What follows is a table of mean nearest-neighbour distance, effective electron mass and maximum zone-centre phonon frequency without LO shift for 10 crystals that contain boron, computed with PBE+D3(BJ) in VASP 6.6.1.

| crystal | structure | mean nearest-neighbour distance (Å) | electron mass (mₑ) | max. phonon at Γ, no LO shift (cm⁻¹) |
|---|---|---|---|---|
| MgB2F8 | P-3m1 | 1.4579 | 0.64 | 1202.5 |
| B4PN3 | P-6m2 | 1.5714 | 0.08 | 1659.4 |
| AlB3P2N2 | Pmm2 | 1.6108 | 0.51 | 1386.9 |
| AlGaB2N4 | P-6m2 | 1.6787 | 0.76 | 1171.4 |
| Al2GaBN4 | Cm | 1.7477 | 0.37 | 903.7 |
| AlBPN | P-6m2 | 1.8249 | 0.26 | 1022.0 |
| GaBPN | P-6m2 | 1.8470 | 0.23 | 965.0 |
| MgB2Cl8 | P-3m1 | 1.9065 | 0.74 | 757.0 |
| GaBP2 | R3m | 2.0655 | 0.32 | 728.0 |
| BAs | zinc blende | 2.0663 | 0.30 | 697.4 |

By and large, the maximum zone-centre phonon frequency without LO shift is lower for crystals whose mean nearest-neighbour distance is larger. An exception shows up with B4PN3, whose mean nearest-neighbour distance of 1.5714 Å is larger than that of MgB2F8 (1.4579 Å). Its maximum zone-centre phonon frequency without LO shift, 1659.4 cm⁻¹, is nonetheless higher than the 1202.5 cm⁻¹ of MgB2F8.